**Calculated maximum atomic spin moments for crystals of space group Pnma**

I ran PBE calculations in FLEUR MaX-R8.1 for 7 crystals of space group Pnma, and the table collects the resulting maximum atomic spin moments. I include the mean atomic mass for reference. It depends only on the formula.

| crystal | max. spin moment of an atom (μB) | mean atomic mass (u) |
|---|---|---|
| Co2Ge | 0.796 | 63.5 |
| MnNiGe | 3.058 | 62.1 |
| MnAsS | 3.678 | 54.0 |
| GdScO3 | 6.909 | 50.0 |
| MnNiP | 2.355 | 48.2 |
| MnCoSi | 2.939 | 47.3 |
| FeB | 1.252 | 33.3 |

The mean atomic mass tells me little about the maximum atomic spin moment here. The two do not seem to be related in any clear way. GdScO3 has the largest maximum atomic spin moment here (6.909 μB), while Co2Ge sits at the other end with 0.796 μB.